### Calculated values for crystals of three elements, mean nearest-neighbour distance, effective hole mass, elastic constant C44 and effective electron mass

This memo covers 6 crystals of three elements. Their mean nearest-neighbour distance, effective hole mass, elastic constant C44 and effective electron mass come from LDA calculations run in GPAW and are given in the table that follows.

| crystal | structure | mean nearest-neighbour distance (Å) | hole mass (mₑ) | C44 (GPa) | electron mass (mₑ) |
|---|---|---|---|---|---|
| HfRhAs | half-Heusler | 2.59 | 0.27 | 76.26 | 0.21 |
| HfSnO3 | cubic perovskite | 2.20 | 0.37 | 64.50 | 0.24 |
| Al2AsP | P-4m2 | 2.38 | 0.29 | 57.24 | 0.29 |
| HfNiGe | half-Heusler | 2.48 | 0.55 | 97.59 | 0.60 |
| HfPdSi | half-Heusler | 2.58 | 0.55 | 86.31 | 0.66 |
| TiNiSi | half-Heusler | 2.37 | 1.18 | 113.89 | 0.84 |

The table shows a positive tendency between elastic constant C44 and effective hole mass. A higher elastic constant C44 mostly comes with a larger effective hole mass. When HfRhAs and HfSnO3 are compared, the tendency is reversed: HfRhAs has the higher elastic constant C44, 76.26 GPa against 64.50 GPa, yet its effective hole mass is smaller, 0.27 mₑ against 0.37 mₑ.